**Films with (110) faces that contain sulfur and their surface energy and electron affinity**

Below are 11 films with (110) faces that contain sulfur. Their surface energy and electron affinity were calculated with PBE. The program was VASP.

| crystal | crystal structure | film | surface energy (J/m²) | electron affinity (eV) |
|---|---|---|---|---|
| SnS(110) | Pnma | 9.5 Å | 0.35 | 4.212 |
| CdBiS2Br(110) | C2/m | 7.8 Å | 0.22 | 4.187 |
| NiPt3S4(110) | Pmmm | 9.0 Å | 0.64 | 5.125 |
| PbSnS2(110) | Pmc2_1 | 8.9 Å | 0.21 | 3.485 |
| TiS2(110) | Pca2_1 | 12.7 Å | 0.25 | 4.917 |
| SnPb2S3(110) | I4/mmm | 8.9 Å | 0.23 | 3.514 |
| CuInS2(110) | I-42d | 5.9 Å | 0.39 | 4.286 |
| CdS(110) | zinc blende | 6.2 Å | 0.38 | 4.130 |
| InAgS2(110) | I-42d | 4.2 Å | 0.28 | 4.093 |
| Mg2SO(110) | P4/mmm | 14.6 Å | −0.07 | 2.673 |
| PbS(110) | rock salt | 12.7 Å | 0.28 | 3.391 |

No crystal in the table has a surface energy above that of NiPt3S4(110), which is 0.64 J/m². No crystal has one below that of Mg2SO(110), which is −0.07 J/m². The surface energy and the electron affinity tend to rise together. There may be exceptions. Compare CdS(110) with TiS2(110). CdS(110) has a surface energy of 0.38 J/m², TiS2(110) one of 0.25 J/m². Still, CdS(110) has a smaller electron affinity, with 4.130 eV against 4.917 eV.